Listed here are 9 crystals that contain magnesium together with their density, minimum optical phonon frequency and maximum zone-centre phonon frequency without LO shift. The values were computed with PET-OMat-S in UPET.

\begin{tabular}{lrrrr}
\hline
crystal & structure & density (g/cm³) & min. optical phonon at Γ (cm⁻¹) & max. phonon at Γ, no LO shift (cm⁻¹) \\
\hline
MgBe2N2 & P-3m1 & 3.016 & 312.0 & 793.4 \\
MgIr2Si & Heusler & 13.236 & 156.6 & 367.4 \\
LiMgAuSn & F-43m & 7.745 & 93.9 & 288.2 \\
SrMg2Al2 & Cm & 2.427 & 76.0 & 332.6 \\
Mg3ZnSe4 & P-43m & 3.607 & 74.9 & 298.2 \\
KMgSb & P4/nmm & 3.142 & 73.5 & 257.4 \\
Mg3Al2Pd3 & Pmm2 & 5.608 & 57.7 & 343.6 \\
CaMgAgN & F-43m & 4.355 & -191.0 & 224.9 \\
SrMgZrVO6 & F-43m & 4.554 & -245.8 & 842.8 \\
\hline
\end{tabular}

Of all entries, MgBe2N2 has the highest minimum optical phonon frequency (312.0 cm⁻¹) and SrMgZrVO6 the lowest (-245.8 cm⁻¹). No clear connection between the maximum zone-centre phonon frequency without LO shift and the minimum optical phonon frequency is apparent in these data. In the table below, a negative phonon frequency denotes an imaginary frequency. Such a value indicates that the structure is not stable in this form.